Each row of the table is one of 9 films that contain copper, and the columns give the work function and density of states near the Fermi level. These numbers were not measured but calculated, with PBEsol in the unnamed code.

| crystal | crystal structure | film | work function (eV) | DOS within 0.2 eV of the Fermi level (states/eV per atom) |
|---|---|---|---|---|
| Zr2Cu(001) | I4/mmm | 11.0 Å | 4.046 | 1.599 |
| CuAuSn8(010) | C222 | 11.6 Å | 4.084 | 0.493 |
| Al3Cu2(010) | – | 9 Å, Al at the surface | 4.172 | 0.364 |
| Al6In4Co5Cu5(110) | – | 10 Å, In at the surface | 4.279 | 0.532 |
| Co2CuAuSi4(010) | – | 11 Å, Au at the surface | 4.331 | 0.532 |
| Cu2AuSn3(110) | C2/m | 8.2 Å | 4.447 | 0.464 |
| ZnGaCuIr(100) | – | 10 Å, Cu at the surface | 4.579 | 0.358 |
| InCu4Ag2Sn(100) | – | 9 Å, In at the surface | 4.646 | 0.395 |
| NiCu2(010) | Immm | 7.0 Å | 4.867 | 0.868 |

Of all the crystals in the table, NiCu2(010) has the largest work function, at 4.867 eV, and Zr2Cu(001) has the smallest work function, at 4.046 eV. It is natural to ask whether the work function and the density of states near the Fermi level are linked. For the crystals in this table, there is no clear sign that they are.